The densities of crystals that contain germanium

The following table gathers calculated densities for 13 crystals that contain germanium. The calculations were performed in the unnamed code at the PBE level. The mean atomic mass is not a result of the calculations but follows directly from the chemical formula.

| crystal | structure | density (g/cm³) | mean atomic mass (u) |
|---|---|---|---|
| WMoGe4 | Cmmm | 10.24 | 95.05 |
| PdGe2 | cubic Laves | 7.69 | 83.89 |
| GeSnTe2 | R-3m | 6.18 | 111.63 |
| Ge2Sb | antifluorite | 5.54 | 89.01 |
| SiGe6 | Cmmm | 5.46 | 66.27 |
| Ge2Se3 | R-3m | 5.29 | 76.43 |
| Ge2SnP2 | P4/mmm | 4.60 | 65.18 |
| GeBP2 | P6_3/mmc | 4.47 | 36.35 |
| SiGe3 | R3m | 4.46 | 61.49 |
| SiGe2 | Imma | 4.25 | 57.78 |
| TiGe2As2 | P6/mmm | 4.04 | 68.59 |
| Mg4Ge3N | P-3m1 | 3.91 | 41.14 |
| Ge2P3 | Cmc2_1 | 3.78 | 47.64 |

The density ranges from 3.78 g/cm³ for Ge2P3 to 10.24 g/cm³ for WMoGe4. In most cases, the crystal with the higher density of a given pair is also the one with the higher mean atomic mass. Compare GeBP2 with TiGe2As2: the density is higher for GeBP2 (4.47 g/cm³, against 4.04 g/cm³), whereas the mean atomic mass is lower (36.35 u, against 68.59 u). With a volume per atom of 28.2 Å³, against 13.5 Å³ for GeBP2, TiGe2As2 is the less dense crystal, and this difference accounts for the result despite the heavier atoms of TiGe2As2.